For 11 crystals that contain indium, the minimum optical phonon frequency, maximum zone-centre phonon frequency without LO shift and mean nearest-neighbour distance were calculated with PBE using VASP 6.6.1. The results are given in the table below. Unlike the other columns, the mean atomic mass was derived from the chemical formula rather than from the calculations.

```
crystal	mean atomic mass (u)	min. optical phonon at Γ (cm⁻¹)	max. phonon at Γ, no LO shift (cm⁻¹)	mean nearest-neighbour distance (Å)
NaIn2 (P6/mmm)	84	36	131.94	3.15
In2O3 (R3m)	56	88	571.42	2.15
GaInO3 (R-3c)	47	-162	626.33	2.03
Sc2InN3 (P-3m1)	41	112	600.81	2.27
AlInSbP (Pmm2)	74	64	346.83	2.55
AlIn2P3 (P3m1)	58	50	416.19	2.47
GaIn2As2P (I-4m2)	80	57	295.90	2.55
InAuTeSe (R3m)	130	28	154.48	2.72
In2SbN (P-4m2)	91	56	374.58	2.41
In2CO (P3m1)	64	76	507.60	2.21
YInAu2 (Heusler)	149	66	138.65	3.03
```

Of the crystals in the table, NaIn2 had the largest mean nearest-neighbour distance (3.15 Å) and GaInO3 the smallest mean nearest-neighbour distance (2.03 Å). When the crystals were compared pairwise, the one with the higher maximum zone-centre phonon frequency without LO shift usually had the smaller mean nearest-neighbour distance. Compared with In2O3, Sc2InN3 had a higher maximum zone-centre phonon frequency without LO shift (600.81 cm⁻¹ against 571.42 cm⁻¹) but a larger mean nearest-neighbour distance (2.27 Å against 2.15 Å), contrary to the trend.

Imaginary frequencies were given as negative entries in the phonon table, and they showed that the structure was not stable as modelled.